Formation energy and minimum direct gap of crystals of space group P4/mmm

This table records the calculated formation energy and minimum direct gap for 11 crystals of space group P4/mmm. All calculations were done with r2SCAN in the unnamed plane-wave code.

```
crystal    formation energy (eV/atom)  minimum direct gap (eV)
K2NiCl4                       -1.6315                     0.99
Ba2GaSbO6                     -2.3869                     1.21
Ba2AlSbO6                     -2.6485                     1.51
Sr2TiPbO6                     -2.6013                     1.54
CsKNb2O6                      -2.6150                     1.86
BaYSe2F                       -2.8751                     2.23
SrTi2PbO6                     -2.9898                     2.43
Mg2ScTaO6                     -2.7189                     2.48
Sr2TiSnO6                     -2.9460                     2.76
La2ScAlO6                     -3.6180                     3.43
MgHfAl2O6                     -2.9103                     3.68
```

Of the crystals in the table, K2NiCl4 had the highest formation energy, at -1.6315 eV/atom, and La2ScAlO6 the lowest formation energy, at -3.6180 eV/atom. Crystals with a higher formation energy mostly had a smaller minimum direct gap.

Against this tendency, MgHfAl2O6 had a higher formation energy than SrTi2PbO6 (-2.9103 eV/atom against -2.9898 eV/atom) but a minimum direct gap that was larger (3.68 eV against 2.43 eV). The 3 crystals that contain aluminium had a mean formation energy of -3.0589 eV/atom, against -2.5956 eV/atom for the remaining crystals.